**Crystals that contain tin and their calculated effective electron mass and effective hole mass**

Calculations with MS2 in VASP 6.6.1 supply the effective electron mass and effective hole mass of 13 crystals that contain tin, and these values make up the table below. Before these calculations, the structures were relaxed with a different method, r2SCAN. Unlike the other columns, the mean atomic mass is not calculated but obtained from the formula of each crystal.

| crystal | structure | electron mass (mₑ) | hole mass (mₑ) | mean atomic mass (u) |
|---|---|---|---|---|
| ZrSi4Ge2SnO16 | Cm | 0.444 | 1.52 | 30 |
| RbSn2N3O12 | R-3 | 0.682 | 2.79 | 31 |
| Mg2GeSnS6 | R3 | 0.206 | 0.78 | 43 |
| RbSn2Sb3O12 | R-3 | 0.379 | 6.24 | 49 |
| Ge3Sn3N8 | R-3m | 0.134 | 0.68 | 49 |
| WSnO5 | C2 | 1.290 | 3.09 | 55 |
| Sn2OF2 | P4_2/nmc | 0.494 | 1.28 | 58 |
| Cs2Sn2Br3Cl3 | Pmm2 | 0.245 | 0.12 | 85 |
| CsSnBr2Cl | P4/mmm | 0.120 | 0.07 | 89 |
| Sr2Sn | Pnma | 0.207 | 0.30 | 98 |
| Cs2Sn2IBr4Cl | P4/mmm | 0.128 | 0.06 | 99 |
| CsSnIBr2 | P4/mmm | 0.070 | 0.05 | 108 |
| AlAgSnTe4 | I-4 | 0.398 | 0.26 | 109 |

Among these crystals, WSnO5 has the largest effective electron mass and CsSnIBr2 the smallest. A larger effective hole mass is generally accompanied by a larger effective electron mass in this table. The tendency does not hold in every case. Compare Mg2GeSnS6 and AlAgSnTe4: the former has the larger effective hole mass (0.78 mₑ against 0.26 mₑ), but its effective electron mass is smaller (0.206 mₑ against 0.398 mₑ). RbSn2Sb3O12 and Sn2OF2 provide another counterexample. With 6.24 mₑ against 1.28 mₑ, RbSn2Sb3O12 has the larger effective hole mass of the two, but its effective electron mass, 0.379 mₑ, is smaller than the value of 0.494 mₑ for Sn2OF2. The mean effective electron mass is 0.658 mₑ among the 5 crystals that contain oxygen and 0.189 mₑ among the rest.